### Crystals that contain oxygen compared by effective electron mass and band gap

Here we collect the effective electron mass and band gap of 10 crystals that contain oxygen. Every value was calculated with r2SCAN+rVV10, using VASP.

```
crystal	structure	electron mass (mₑ)	band gap (eV)
BaZrO3	I4/mcm	0.52	3.740
ScBiO3	R3c	0.68	3.487
Y2Ti2O7	Fd-3m	0.89	3.259
GeO2	Pbcn	0.24	2.644
InHO2	Pmn2_1	0.26	2.573
RuO4	C2/c	2.36	2.523
ScFeO3	P4mm	4.01	1.780
LaTiNO2	I2_12_12_1	1.09	1.611
MgCd2Pb3O6	Imm2	0.39	0.579
W3MoO8	P-6m2	0.63	0.387
```

In this table, the effective electron mass and the band gap show no clear relation to each other. Looking down the band gap column, the largest value belongs to BaZrO3 (3.740 eV) and the smallest to W3MoO8 (0.387 eV).